### Crystals of space group P4/mmm: Fermi velocity, density of states near the Fermi level, degree of spin polarisation near the Fermi level and maximum atomic spin moment

Calculations with BLYP in SIESTA 5.4.2 provided the Fermi velocity, density of states near the Fermi level, degree of spin polarisation near the Fermi level and maximum atomic spin moment of 9 crystals of space group P4/mmm, which are summarized in the table below. Structural relaxation had been done separately, with PBE, prior to the calculations reported here.

| crystal | mean Fermi velocity (×10⁵ m/s) | DOS within 0.2 eV of the Fermi level (states/eV per atom) | degree of spin polarisation (%) | max. spin moment of an atom (μB) |
|---|---|---|---|---|
| In2CoNi | 4.3 | 0.597 | 23.51 | 0.82 |
| Fe2CoPd | 3.4 | 0.718 | 61.27 | 2.90 |
| Al2CoIr | 4.1 | 0.315 | 17.22 | 0.26 |
| Fe2CoNi | 3.1 | 0.980 | 68.47 | 2.64 |
| Al2CoCu | 5.4 | 0.413 | 1.59 | 0.41 |
| Al2CoNi | 4.5 | 0.510 | 13.43 | 0.45 |
| Al2CoPt | 6.2 | 0.362 | 15.41 | 0.72 |
| CoNiPd2 | 2.2 | 1.580 | 82.94 | 1.95 |
| AlCo2Ir | 2.7 | 1.000 | 3.89 | 1.01 |

When the crystals are compared pairwise, the one with the larger maximum atomic spin moment mostly has the higher density of states near the Fermi level too. An exception is found in Fe2CoPd and CoNiPd2. The maximum atomic spin moment is 2.90 μB for Fe2CoPd and 1.95 μB for CoNiPd2, so Fe2CoPd has the larger maximum atomic spin moment, while its density of states near the Fermi level, 0.718 states/eV per atom, is lower than that of CoNiPd2, 1.580 states/eV per atom. At the upper end of the maximum atomic spin moment column stands Fe2CoPd with 2.90 μB. At the lower end stands Al2CoIr with 0.26 μB. If the table is split into the 5 crystals that contain aluminium and the remainder, the mean maximum atomic spin moment is 0.57 μB in the first group and 2.08 μB in the second.